### Computed refractive index, Young's modulus, static permittivity and formation energy for crystals that contain niobium

This table holds refractive index, Young's modulus, static permittivity and formation energy for 6 crystals that contain niobium. The calculations used PBEsol as implemented in the unnamed code.

| crystal | structure | long-wavelength refractive index | Young's modulus (GPa) | static relative permittivity | formation energy (eV/atom) |
|---|---|---|---|---|---|
| Cs3NbO8 | I-42m | 1.74 | 30.7 | 9.98 | -1.4767 |
| NbBiO4 | P2/c | 2.65 | 146.6 | 51.41 | -2.1779 |
| Mg2Nb2O7 | C2/m | 1.94 | 90.1 | 18.58 | -2.7378 |
| LiNbO3 | R3c | 2.33 | 164.1 | 38.57 | -2.6298 |
| NbGa2SbO8 | Cm | 2.10 | 158.5 | 15.56 | -1.9647 |
| NaLi3Nb4O12 | C2 | 2.04 | 83.6 | 18.72 | -2.5781 |

The refractive index and the Young's modulus mostly go together: a higher refractive index usually means a higher Young's modulus. Not all crystals follow this. NbBiO4 has a higher refractive index than LiNbO3, 2.65 against 2.33. Its Young's modulus, 146.6 GPa, is still lower than the 164.1 GPa of LiNbO3.